We consider 17 films that contain cadmium. Their mean nearest-neighbour distance, band gap and electron affinity, given in the table, are results of PBEsol calculations carried out in VASP.

```
crystal	crystal structure	film	mean nearest-neighbour distance (Å)	band gap (eV)	electron affinity (eV)
CdPbTeS(11-20)	R3m	6.3 Å	2.6612	1.8	3.26
Mg4CdS5(100)	I-4m2	6.0 Å	2.4035	2.6	3.40
Cd2SnPb2S5(11-20)	R3m	8.0 Å	2.5828	1.3	3.52
MgCdTe2(11-20)	R3m	6.9 Å	2.7538	1.9	3.60
MgZn3CdS5(11-20)	R3m	5.8 Å	2.3035	2.5	3.60
Mg2ZnCdO4(110)	P4mm	8.8 Å	2.0944	1.2	3.62
Cd2Pb3Se5(010)	C2/m	6.0 Å	2.7564	1.0	3.65
ZnCdTe2(11-20)	R3m	8.9 Å	2.6444	1.6	3.67
CdTe(110)	–	9 Å, Te at the surface	2.7684	1.4	3.85
MgCd2Se3(100)	I-4m2	6.4 Å	2.5688	1.8	3.98
ZnCdSe2(11-20)	R3m	6.2 Å	2.4526	1.7	4.00
CdSnP2(11-20)	P3m1	4.2 Å	2.4404	1.5	4.04
CdSnSb2(11-20)	P3m1	9.2 Å	2.7688	0.3	4.33
Cd5Se2S3(100)	I-4m2	8.4 Å	2.5118	1.5	4.35
Cd2AsCl(11-20)	P3m1	8.9 Å	2.5536	0.7	4.49
CdHg2Se3(11-20)	P3m1	8.7 Å	2.5922	0.8	4.66
CdO(100)	P4_2/mnm	6.1 Å	2.0947	0.5	4.89
```

The band gap ranges from 0.3 eV for CdSnSb2(11-20) to 2.6 eV for Mg4CdS5(100). A general tendency may be observed here: the larger the band gap, the smaller, as a rule, the electron affinity. The tendency does not hold in every case. Compare MgCd2Se3(100) and Cd2SnPb2S5(11-20): the former has the larger band gap (1.8 eV against 1.3 eV), but its electron affinity is larger (3.98 eV against 3.52 eV).